### Status of the band gap, ionisation energy and electron affinity calculations for sheets that contain sulfur

The table below lists the band gap, ionisation energy and electron affinity I have calculated so far for 9 sheets that contain sulfur, using PBE+rVV10L in VASP. Before these calculations, the structures had been relaxed with PBE+D3(BJ).

| crystal | form | band gap (eV) | ionisation energy (eV) | electron affinity (eV) |
|---|---|---|---|---|
| Al2SeS | single layer | 2.05 | 6.035 | 3.986 |
| WMoS4 | single layer | 1.80 | 5.818 | 4.021 |
| GaS | 4 layers | 1.74 | 5.772 | 4.029 |
| WS3 | 2 layers | 1.08 | 5.834 | 4.758 |
| HfSeS | single layer | 0.71 | 5.746 | 5.032 |
| ZrHf2S6 | single layer | 1.14 | 6.372 | 5.230 |
| Sn3Se4S2 | 2 layers | 0.74 | 6.018 | 5.276 |
| ZrS2 | parallel, S over Zr | 0.90 | 6.375 | 5.478 |
| Ti2SeS3 | single layer | 0.38 | 6.256 | 5.873 |

I see a general tendency for a larger band gap to go with a smaller electron affinity. The trend does not hold for ZrS2 and HfSeS. Although the band gap of ZrS2 is larger (0.90 eV compared with 0.71 eV), its electron affinity of 5.478 eV is larger than the 5.032 eV of HfSeS. Al2SeS comes out with the largest band gap in the table, 2.05 eV, while the smallest band gap, 0.38 eV, belongs to Ti2SeS3.